# Table of volume per atom and band gap, crystals of space group P4/mmm

Calculated values (AM05, Quantum ESPRESSO 7.5) of the volume per atom and band gap are tabulated for 6 crystals of space group P4/mmm.

```
crystal    volume per atom (Å³)  band gap (eV)
La2MgSiO6                11.005           3.11
La2MgGeO6                11.574           2.94
SrCa                     47.542           0.00
MgZnO2                    9.597           1.50
NbWMo2                   15.846           0.00
LiInO                    13.360           0.00
```

A tendency is seen for the band gap to be smaller in crystals whose volume per atom is larger. Against the tendency, the band gap of La2MgSiO6 is larger than that of MgZnO2 (3.11 eV against 1.50 eV), although La2MgSiO6 has the larger volume per atom (11.005 Å³ against 9.597 Å³). Mean band gap: 2.52 eV for the 3 crystals that contain magnesium, 0.00 eV for all others.